The following table summarizes the minimum direct gaps of 9 crystals of three elements, as calculated with GPAW at the HSE06@PBE level. The crystal structures had been relaxed beforehand with r2SCAN. The mean atomic mass was obtained from the formula and not from the calculations.

\begin{tabular}{lrr}
\hline
crystal & mean atomic mass (u) & minimum direct gap (eV) \\
\hline
NaNO3 (R-3c) & 17.0 & 5.52 \\
LuAgO2 (R-3m) & 78.7 & 4.59 \\
CsAgCl2 (P-3m1) & 77.9 & 4.20 \\
Cs3AuSe (P6\_3/mmc) & 134.9 & 2.66 \\
In4CO4 (Cmc2\_1) & 59.5 & 2.25 \\
Y2CdS4 (spinel) & 59.8 & 2.14 \\
RbKSe3 (Cmc2\_1) & 72.3 & 1.58 \\
Zn2TeSe (R3m) & 84.3 & 1.36 \\
ZnPt3O6 (Cmmm) & 74.7 & 1.34 \\
\hline
\end{tabular}

The minimum direct gap does not vary in any systematic way with the mean atomic mass for these crystals. A mean minimum direct gap of 1.87 eV is obtained for the 3 crystals that contain selenium, and one of 3.34 eV for the remaining crystals. Of all entries, NaNO3 shows the largest minimum direct gap (5.52 eV) and ZnPt3O6 the smallest (1.34 eV).